## Comparing longitudinal speed of sound, Poisson's ratio and shear modulus in crystals that contain platinum

The table below collects the longitudinal speed of sound, Poisson's ratio and shear modulus for 11 crystals that contain platinum, computed with MACE-MPA-0 in MACE 0.3.16. Unlike the other columns, the mean atomic mass follows from the formula alone.

```
crystal,structure,longitudinal speed of sound (km/s),Poisson's ratio,mean atomic mass (u),shear modulus (GPa)
NiAgPt2Si4,Pm,4.585,0.355,83.6,43.91
Ti4Ni2PdPtSi4,Pm,6.274,0.284,60.2,83.97
Y2Fe2Ni6CuPt,P-6m2,5.298,0.313,75.0,65.25
Fe2CoPt,P-6m2,4.447,0.372,91.4,46.91
La2Cd3Pt3,Amm2,2.807,0.354,150.0,18.74
TiNbAl2Co2Pt2,Pmmm,5.216,0.342,87.8,67.07
MnFePt,Fmm2,4.225,0.264,102.0,70.08
Fe3CoNiPt,Amm2,5.034,0.325,80.0,70.19
Fe5Co2NiPt2,P2/m,5.008,0.334,84.6,69.21
Au3Pt,Cu3Au type,3.278,0.406,196.5,31.78
MnCoPdPt,Pmmm,4.822,0.302,103.8,80.62
```

As a rough rule in this table, a higher shear modulus goes along with a lower Poisson's ratio, with some exceptions. Take Fe2CoPt and La2Cd3Pt3, though. The shear modulus of Fe2CoPt is higher, 46.91 GPa to 18.74 GPa, but its Poisson's ratio, at 0.372, is higher than the 0.354 of La2Cd3Pt3. Look also at Fe5Co2NiPt2 and Y2Fe2Ni6CuPt. With 69.21 GPa against 65.25 GPa, Fe5Co2NiPt2 has the higher shear modulus, but its Poisson's ratio of 0.334 is higher than the 0.313 of Y2Fe2Ni6CuPt, so this pair breaks the tendency as well. In shear modulus, MnFePt and Fe5Co2NiPt2 are almost level, 70.08 GPa against 69.21 GPa. In Poisson's ratio they are clearly apart, 0.264 against 0.334. If we look down the shear modulus column, Ti4Ni2PdPtSi4 has the highest shear modulus, 83.97 GPa, while La2Cd3Pt3 has the lowest shear modulus, 18.74 GPa.